Crystals of space group Cm that contain arsenic: lattice parameter b and density

Calculations with PBE+D3 in SIESTA gave lattice parameter b and density for 14 crystals of space group Cm that contain arsenic, as tabulated below.

| crystal | b (Å) | density (g/cm³) |
|---|---|---|
| Al4SbAsP2 | 4.05 | 3.23 |
| Al5SbAs4 | 4.12 | 3.75 |
| Al2GaInSbAs5 | 4.15 | 4.68 |
| Al2GaSb2As5 | 4.05 | 4.70 |
| Ga4SbAsP2 | 4.06 | 4.71 |
| Al2GaIn2As5 | 4.17 | 4.71 |
| AlGaInAs3 | 4.14 | 4.75 |
| AlGa5As6 | 4.06 | 4.82 |
| AlGaIn2As4 | 4.20 | 4.95 |
| In4SbAsP2 | 4.36 | 5.07 |
| Ga5SbAs4 | 4.13 | 5.14 |
| Ga5InSb3As3 | 4.27 | 5.27 |
| GaIn2As3 | 4.24 | 5.32 |
| In5SbAs4 | 4.43 | 5.40 |

Crystals with a higher density mostly have a larger lattice parameter b as well. The tendency does not hold for AlGa5As6 and Al2GaInSbAs5. With density values of 4.82 g/cm³ and 4.68 g/cm³, the lattice parameter b of AlGa5As6 is smaller: 4.06 Å against 4.15 Å. The 8 crystals that contain aluminium have a mean density of 4.45 g/cm³. The others average 5.15 g/cm³. Replacing one element by the next heavier one in its group raises density each time: Al4SbAsP2 3.23 g/cm³, Ga4SbAsP2 4.71 g/cm³, In4SbAsP2 5.07 g/cm³.